Band gap on the k-point mesh and net spin moment per atom of crystals of four elements

I calculated the band gap on the k-point mesh and net spin moment per atom of 10 crystals of four elements with r2SCAN, using VASP 6.6.1, and collected the results in the table below. All structures come from an earlier relaxation with PBE+U, and I used them as they were. Zero stands for any gap under 0.1 eV. The mean atomic mass follows from the chemical formula alone, so it is not a computed result.

```
crystal	structure	gap on the k-point mesh (eV)	mean atomic mass (u)	net moment per atom (μB)
La3VPbO8	Cmcm	2.78	61.76	0.000
KV2InF10	Pmma	1.69	31.84	0.000
SrFe2Bi2O7	R32	2.71	60.77	0.000
RbSrFeO3	Cmce	2.53	46.16	0.000
RbK2FeO3	C2/m	2.09	38.22	0.000
CsK2NiF6	P-1	0.64	38.38	0.100
LiNi2AgO4	P6_3/mmc	0.00	37.02	0.250
Rb2Fe2Si2O7	P-31m	0.19	34.68	0.615
KLiMn3O7	Fmmm	1.18	26.90	0.750
SrMn2Ru2O9	Cmcm	0.00	38.83	0.955
```

On the whole, a larger net spin moment per atom goes with a smaller band gap on the k-point mesh in this table. Against this tendency, the band gap on the k-point mesh of KLiMn3O7 (1.18 eV) is larger than that of LiNi2AgO4 (0.00 eV), although KLiMn3O7 has a larger net spin moment per atom (0.750 μB against 0.250 μB).

Not every crystal here is known to be makeable. The calculations do not settle this, and some of the structures exist only on paper.